# Sheets that contain oxygen: energy above the bulk and minimum direct gap from calculation

This table reports the energy above the bulk and minimum direct gap of 11 sheets that contain oxygen, calculated with PBE+D3(BJ) using GPAW.

```
crystal             form  energy above the bulk (J/m²)  minimum direct gap (eV)
ZrMo2O8     single layer                          0.46                    3.362
Ta2Mo2O11       2 layers                          0.49                    2.651
MgPbO2          2 layers                          0.34                    2.405
TaNbMo2O11      2 layers                          0.49                    2.313
Hg6Si2O7        2 layers                          0.97                    1.921
WMoO4       single layer                          0.46                    1.726
WO2             4 layers                          0.52                    1.593
ZnSn2O3         2 layers                          0.17                    1.265
Sb2Te2O     single layer                          0.55                    0.904
Sn3PbO4         3 layers                          0.61                    0.499
BNO2        single layer                          0.23                    0.401
```

No clear relation between the energy above the bulk and the minimum direct gap is apparent in this table. At the upper end of the range of minimum direct gap lies ZrMo2O8 with 3.362 eV, and at the lower end BNO2 with 0.401 eV.